The table lists the calculated surface energy, mean nearest-neighbour distance and work function of 10 films with (11-20) faces, obtained with r2SCAN+D3(BJ) in the unnamed plane-wave code.

```
crystal        crystal structure    film  surface energy (J/m²)  mean nearest-neighbour distance (Å)  work function (eV)
Sr2N(11-20)                 R-3m   5.7 Å                   0.81                                2.379                 2.3
Ti6NO2(11-20)              P-31m   7.7 Å                   3.24                                2.028                 3.5
HfP(11-20)              P6_3/mmc   9.1 Å                   2.17                                2.507                 3.9
MoSi2(11-20)              P6_222   8.4 Å                   2.70                                2.509                 4.3
ScInN2(11-20)               R-3m   4.9 Å                   2.76                                2.185                 3.9
NbN(11-20)             NiAs type   6.0 Å                   3.30                                2.072                 3.8
MgMoN2(11-20)           P6_3/mmc   5.8 Å                   3.79                                1.982                 3.3
Ag(11-20)               P6_3/mmc   8.6 Å                   1.39                                2.823                 4.1
VSi2(11-20)               P6_222   7.5 Å                   2.82                                2.441                 4.4
TiV2C2(11-20)               R-3m  10.3 Å                   3.99                                1.980                 3.5
```

In general, the mean nearest-neighbour distance is smaller for crystals whose surface energy is higher. MoSi2(11-20) runs against this tendency: its surface energy is higher than that of Sr2N(11-20) (2.70 J/m² vs. 0.81 J/m²), but its mean nearest-neighbour distance is larger (2.509 Å vs. 2.379 Å). Among these crystals, Ag(11-20) has the largest mean nearest-neighbour distance, at 2.823 Å, and TiV2C2(11-20) the smallest mean nearest-neighbour distance, at 1.980 Å.